In VASP, with SCAN, the minimum direct gaps were calculated for 17 crystals that contain tin, and the table reports the results. Structures used here come from an earlier relaxation with PBEsol. Unlike the other columns, the mean atomic mass comes from the formula rather than from the calculations. These results do not show whether each crystal can be made. Some are known only on paper.

```
crystal    structure  minimum direct gap (eV)  mean atomic mass (u)
Si2GeSnO8       Pmmm                     2.95                    31
Si14SnC        P-42m                     0.35                    33
Ca2TiSnO6       P4mm                     3.03                    34
TiGe2SnO6       P4mm                     2.86                    41
Zr2GeSnO8       Pmm2                     1.37                    42
Si4Sn            R3m                     0.56                    46
SnO2            Pbcn                     1.83                    50
Cu2ZnSnS4      I-42m                     0.28                    55
CdSnO3            Cm                     0.63                    56
CaSn2PbO6     P4/mmm                     3.24                    58
CaSn2PbO6       Pmm2                     2.87                    58
KSn2BiO6      P4/mmm                     3.25                    58
HfSnO4          Cmmm                     2.90                    60
SnC              R3m                     0.93                    65
SiSn           P-6m2                     0.44                    73
SiGeSnSe6         P2                     0.61                    77
HfSnPb2O6     P4/mmm                     2.87                    81
```

The mean atomic mass gives no clear indication of the minimum direct gap here. At 3.25 eV, the minimum direct gap of KSn2BiO6 is the largest in the set. That of Cu2ZnSnS4, 0.28 eV, is the smallest. On average, the minimum direct gap is 2.53 eV for the 11 crystals that contain oxygen and 0.53 eV for the rest.